The net spin moment per atom, degree of spin polarisation near the Fermi level and mean nearest-neighbour distance of crystals of space group P-62m

For 8 crystals of space group P-62m, the net spin moment per atom, degree of spin polarisation near the Fermi level and mean nearest-neighbour distance were calculated with PBEsol, using GPAW. The table collects the results.

| crystal | net moment per atom (μB) | degree of spin polarisation (%) | mean nearest-neighbour distance (Å) |
|---|---|---|---|
| FeMoB | 0.41 | 5 | 2.22 |
| Co3W3SiGe2 | 0.26 | 19 | 2.39 |
| CoWGe | 0.28 | 21 | 2.40 |
| PdRuSi | 0.08 | 7 | 2.41 |
| CoMoGe | 0.38 | 17 | 2.41 |
| FeRhGe | 0.96 | 61 | 2.46 |
| NbMnGe | 0.24 | 31 | 2.48 |
| ScFeGe | 0.51 | 52 | 2.54 |

Of all entries, FeRhGe shows the highest degree of spin polarisation near the Fermi level and FeMoB the lowest degree of spin polarisation near the Fermi level. Crystals with a higher degree of spin polarisation near the Fermi level mostly have a larger mean nearest-neighbour distance as well. Co3W3SiGe2 and PdRuSi go against the tendency. With 19 % against 7 %, the degree of spin polarisation near the Fermi level of Co3W3SiGe2 is higher, while its mean nearest-neighbour distance, 2.39 Å, is smaller than that of PdRuSi, 2.41 Å. The 3 crystals that contain iron have a mean degree of spin polarisation near the Fermi level of 39 %, the others one of 19 %.